### Calculated maximum zone-centre phonon frequency without LO shift, volume per atom, minimum direct gap and minimum optical phonon frequency of crystals of space group I4_1md

The table below lists the maximum zone-centre phonon frequency without LO shift, volume per atom, minimum direct gap and minimum optical phonon frequency of 9 crystals of space group I4_1md, all of which were calculated with r2SCAN in the unnamed code.

| crystal | max. phonon at Γ, no LO shift (cm⁻¹) | volume per atom (Å³) | minimum direct gap (eV) | min. optical phonon at Γ (cm⁻¹) |
|---|---|---|---|---|
| In2Se3 | 243.3 | 34.426 | 1.81 | 34.52 |
| In2S3 | 352.9 | 30.807 | 2.29 | 38.17 |
| Ga2TeS2 | 384.4 | 26.063 | 2.60 | 52.93 |
| Al2Se3 | 460.9 | 27.857 | 3.11 | 53.87 |
| TiSnO4 | 780.4 | 11.269 | 2.20 | 79.06 |
| HfSnO4 | 787.7 | 12.364 | 3.02 | 74.76 |
| HfTiO4 | 813.0 | 11.479 | 2.93 | 56.99 |
| GeSnO4 | 831.3 | 10.713 | 1.92 | 130.75 |
| HfGeO4 | 846.4 | 10.985 | 2.71 | 68.98 |

The volume per atom ranges from 10.713 Å³ for GeSnO4 up to 34.426 Å³ for In2Se3. In most cases, the crystals whose maximum zone-centre phonon frequency without LO shift is higher are those whose volume per atom is smaller.

This tendency does not hold everywhere. Al2Se3 has a higher maximum zone-centre phonon frequency without LO shift than Ga2TeS2 (460.9 cm⁻¹ against 384.4 cm⁻¹), yet its volume per atom of 27.857 Å³ is larger than the 26.063 Å³ of Ga2TeS2. If we group together the 5 crystals that contain oxygen, their mean volume per atom comes to 11.362 Å³, while the other crystals average 29.788 Å³.